Here we list change in volume per atom and distance to the site's neighbours for 7 point defects in crystals that contain nitrogen. The calculations used PBEsol and were run in VASP.

```
crystal	crystal structure	defect	change in volume (%)	mean distance to neighbours (Å)
SrN2	I4/mmm	C-doped, cell of 24 atoms	1.29	1.2138
Al4GaN5	Imm2	10% C	1.48	1.9674
ScN	rock salt	25% Zr	1.13	2.2447
Ga2AsN	R3m	14.3% S	5.21	2.5547
Ga4PN3	P3m1	Zn-doped, cell of 32 atoms	-0.46	2.0352
YSc4N5	C2/m	Ti-doped, cell of 30 atoms	-1.52	2.1713
YAl2N3	Cmc2_1	8.33% Zn	0.70	2.0160
```

In this table, the change in volume per atom says little about the distance to the site's neighbours. The change in volume per atom is largest for Ga2AsN with 14.3% S and smallest for Ti-doped YSc4N5. The values are 5.21 % and −1.52 %.